This table holds calculated formation energy, density, maximum atomic spin moment and mean nearest-neighbour distance for 6 crystals of space group P4/mmm. The method was PBEsol, and the program was GPAW.

<table>
<tr><th>crystal</th><th>formation energy (eV/atom)</th><th>density (g/cm³)</th><th>max. spin moment of an atom (μB)</th><th>mean nearest-neighbour distance (Å)</th></tr>
<tr><td>MnZn3</td><td>-0.024</td><td>8.0</td><td>2.571</td><td>2.62</td></tr>
<tr><td>Fe2Co5Ni</td><td>0.032</td><td>9.0</td><td>2.379</td><td>2.45</td></tr>
<tr><td>MnFe6Ni</td><td>0.077</td><td>8.4</td><td>2.291</td><td>2.43</td></tr>
<tr><td>Mn3Fe13</td><td>0.048</td><td>8.5</td><td>2.272</td><td>2.41</td></tr>
<tr><td>MnCo7</td><td>0.061</td><td>9.3</td><td>1.713</td><td>2.45</td></tr>
<tr><td>Co7Ru</td><td>0.097</td><td>9.9</td><td>1.699</td><td>2.46</td></tr>
</table>

Top of the range in formation energy: Co7Ru, 0.097 eV/atom. Bottom: MnZn3, -0.024 eV/atom. In most cases, where the maximum atomic spin moment is larger, the formation energy is lower. The trend fails for MnFe6Ni against Mn3Fe13. Maximum atomic spin moment: 2.291 μB and 2.272 μB. Formation energy: 0.077 eV/atom and 0.048 eV/atom. The formation energy of MnFe6Ni is higher despite the larger maximum atomic spin moment.